**Values of band gap and volume per atom calculated for crystals of four elements**

For 10 crystals of four elements, the band gap and volume per atom were calculated with HSE06. The calculations were performed with the unnamed plane-wave code, and the results are collected in the table.

```
crystal      structure  band gap (eV)  volume per atom (Å³)
InNi4Sn2Sb      I4/mmm            0.0                 17.62
Zn2InCuS4        I-42m            2.1                 20.73
Cu2HgGeS4        I-42m            1.2                 20.18
ZrTiNi2Ge2       P-4m2            0.8                 15.68
Zr4Ti4ZnAg3       I4mm            0.0                 18.98
CdCu2SnS4        I-42m            1.2                 21.52
ZrNbW2N2          Amm2            0.0                 13.32
ZrMnIrGe         F-43m            1.5                 14.79
AlAgHg2S4        I-42m            1.6                 23.62
LaYGa2O6           R32            5.7                 11.36
```

With 23.62 Å³, AlAgHg2S4 has the largest volume per atom of all crystals in the table, whereas the volume per atom of LaYGa2O6 is smallest, at 11.36 Å³. The volume per atom does not follow the band gap in any clear way for these crystals. A mean volume per atom of 21.51 Å³ is obtained for the 4 crystals that contain sulfur, compared with 15.29 Å³ for the rest.